The values of density of states near the Fermi level and formation energy in the table come from PBEsol calculations in GPAW on 15 crystals of space group P4/mmm that contain ruthenium.

```
crystal      DOS within 0.2 eV of the Fermi level (states/eV per atom)  formation energy (eV/atom)
TiAlRu2                                                          0.633                     −0.7181
Sc2AlRuO6                                                        0.528                     −2.1722
TiTaRu2                                                          0.778                     −0.5206
Co2RuSi3                                                         0.533                     −0.5504
NiRu2Si2Ge                                                       0.353                     −0.4532
NbAlRu2                                                          0.316                     −0.5616
TiAgRu2                                                          1.161                      0.0427
Ta3Nb2Ru5                                                        1.005                     −0.2419
Ta2NbRu3                                                         0.762                     −0.2634
Al2RhRu                                                          0.415                     −0.8718
Ti2Ta2NbRu5                                                      0.625                     −0.4591
Ta2FeRu                                                          0.688                     −0.2503
Hf2NiRu                                                          0.696                     −0.5688
TiTa2Ru3                                                         0.889                     −0.4361
Sr2TiRuO6                                                        0.346                     −2.5652
```

Of all entries, TiAgRu2 has the highest formation energy, at 0.0427 eV/atom, and Sr2TiRuO6 has the lowest, at −2.5652 eV/atom. A higher formation energy tends to go with a higher density of states near the Fermi level in this set. One exception involves NiRu2Si2Ge and TiAlRu2. The formation energy of NiRu2Si2Ge is higher (−0.4532 eV/atom against −0.7181 eV/atom), but its density of states near the Fermi level is lower (0.353 states/eV per atom against 0.633 states/eV per atom). Compare NbAlRu2 and Hf2NiRu: the formation energy is almost equal (−0.5616 eV/atom, −0.5688 eV/atom), whereas the density of states near the Fermi level differs clearly (0.316 states/eV per atom, 0.696 states/eV per atom).